# A table of electron affinity and minimum direct gap for films that contain oxygen

For 9 films that contain oxygen, the table gives the electron affinity and minimum direct gap. These are calculated values, obtained with r2SCAN in the unnamed plane-wave code.

| crystal | crystal structure | film | electron affinity (eV) | minimum direct gap (eV) |
|---|---|---|---|---|
| BaMoO4(001) | I4_1/a | 6.3 Å | 2.5 | 4.43 |
| HfO2(110) | P2_1/c | 10.8 Å | 1.7 | 4.43 |
| Sr2ZrTiO6(100) | I4/m | 11.4 Å | 2.9 | 3.44 |
| ScZnGaO4(11-20) | R3m | 6.5 Å | 3.1 | 3.33 |
| MgSb2O6(100) | P4_2/mnm | 4.7 Å | 6.0 | 2.39 |
| ZrSO(100) | P4/nmm | 10.7 Å | 4.3 | 1.88 |
| Cs2O(11-20) | R-3m | 4.1 Å | 0.9 | 1.06 |
| NaCoO2(11-20) | R-3m | 7.2 Å | 3.2 | 0.47 |
| Sr3SiO(001) | Pnma | 14.1 Å | 1.5 | 0.26 |

Across the table, the minimum direct gap does not follow the electron affinity in any obvious way. The electron affinity spans from 0.9 eV for Cs2O(11-20) to 6.0 eV for MgSb2O6(100).